### Surface energy, density of states near the Fermi level and mean nearest-neighbour distance for a set of films that contain tantalum

For 15 films that contain tantalum, we calculated the surface energy, density of states near the Fermi level and mean nearest-neighbour distance using PBEsol as implemented in VASP, and the results are collected here.

```
crystal         crystal structure    film  surface energy (J/m²)  DOS within 0.2 eV of the Fermi level (states/eV per atom)  mean nearest-neighbour distance (Å)
Ti2TaW3(11-20)               P3m1   4.5 Å                    2.8                                                      1.462                               2.5552
Ta2W(100)                    Fmmm   6.4 Å                    3.6                                                      1.435                               2.6264
TaMo(110)               CsCl type   4.5 Å                    3.0                                                      1.323                               2.6416
Ta2Co(101)                 I4/mcm   3.8 Å                    3.0                                                      1.245                               2.3575
Ta2Be(101)                 I4/mcm   5.7 Å                    3.1                                                      1.145                               2.4351
TaW6(10-10)                   R-3   6.8 Å                    3.8                                                      0.911                               2.6356
TaPt3(100)                   Pmmn   4.6 Å                    2.1                                                      0.860                               2.6091
Ta2Si(101)                 I4/mcm   5.8 Å                    2.9                                                      0.857                               2.5562
TaNi3(001)                   Pmmn   4.5 Å                    2.9                                                      0.792                               2.4457
TaWC(11-20)                  P3m1   6.1 Å                    3.8                                                      0.727                               2.0855
Ta3NbN4(100)                 Imm2   5.9 Å                    3.3                                                      0.602                               2.1004
Ta2SeC(010)                  Imm2   9.7 Å                    2.3                                                      0.572                               2.2915
HfTaN2(11-20)               P-6m2   7.5 Å                    2.8                                                      0.542                               2.1078
TaCrO4(100)                  Cmmm   9.7 Å                    1.7                                                      0.410                               1.9096
Ta2NbC3(001)               I4/mmm  20.0 Å                    1.6                                                      0.302                               2.1812
```

TaMo(110) shows the largest mean nearest-neighbour distance in the table, at 2.6416 Å, while TaCrO4(100) shows the smallest, at 1.9096 Å. Crystals with a larger mean nearest-neighbour distance tend to have a higher density of states near the Fermi level as well. An exception appears for TaW6(10-10) and Ti2TaW3(11-20), where TaW6(10-10) has the larger mean nearest-neighbour distance (2.6356 Å against 2.5552 Å) but a lower density of states near the Fermi level (0.911 states/eV per atom against 1.462 states/eV per atom). Ta2W(100) and TaW6(10-10) have nearly the same mean nearest-neighbour distance (2.6264 Å and 2.6356 Å) but clearly different densities of states near the Fermi level (1.435 states/eV per atom and 0.911 states/eV per atom).